Net spin moments per atom in crystals of 5 elements

Here we compare net spin moments per atom for 10 crystals of 5 elements. The values come from calculations with HSE06, run in the unnamed plane-wave code. Each crystal structure was first relaxed with PBE, then used in these calculations. Unlike the other values, the mean atomic mass is not computed. It is read off the formula.

| crystal | structure | mean atomic mass (u) | net moment per atom (μB) |
|---|---|---|---|
| CaNbFePbO6 | F-43m | 49.20 | 0.500 |
| BaSrZrMnO6 | Pmmm | 46.71 | 0.300 |
| MnAlGaFeF10 | Cm | 28.39 | 0.643 |
| BaCaNbFeO6 | F-43m | 42.22 | 0.500 |
| MnCdCu4Sn2S8 | Amm2 | 57.21 | 0.312 |
| BaSrRuSnO6 | I-4 | 54.07 | 0.200 |
| Zr2Hf2NbVN6 | P3m1 | 63.94 | 0.210 |
| SrCaNbFeO6 | F-43m | 37.24 | 0.500 |
| Rb3KNiHgO4 | Amm2 | 61.88 | 0.200 |
| TiSi2GeSn2C2 | P3m1 | 54.76 | 0.300 |

Split the table in two. The 4 crystals that contain iron average 0.536 μB in net spin moment per atom, the others 0.254 μB. In most cases, the net spin moment per atom is smaller when the mean atomic mass is higher. This is a tendency, not a law. One exception is MnCdCu4Sn2S8 compared with BaSrRuSnO6. The mean atomic mass of MnCdCu4Sn2S8 is higher (57.21 u against 54.07 u). Its net spin moment per atom, 0.312 μB, is still larger than the 0.200 μB of BaSrRuSnO6.